**Shear modulus and lattice parameter a in a set of crystals with the fcc structure**

The table below lists the shear modulus and lattice parameter a of 10 crystals with the fcc structure, all calculated with optB88-vdW in VASP 6.6.1.

```
crystal  shear modulus (GPa)   a (Å)
Al                      19.3  4.0527
Ni                      89.2  3.5093
Ti                      35.9  4.0820
Zr                      31.6  4.5089
Cu                      47.7  3.6260
Rh                     151.6  3.8301
Hf                      45.9  4.4550
Ag                      27.6  4.1293
Pt                      49.7  3.9798
Au                      16.9  4.1600
```

Most of the time, the crystals whose lattice parameter a is larger are the ones whose shear modulus is lower. One case that goes against this is Hf compared with Al. With a lattice parameter a of 4.4550 Å against 4.0527 Å, Hf has the larger lattice parameter a, but its shear modulus of 45.9 GPa is higher than the 19.3 GPa of Al. Looking at the shear modulus, the two ends are Rh (151.6 GPa) and Au (16.9 GPa).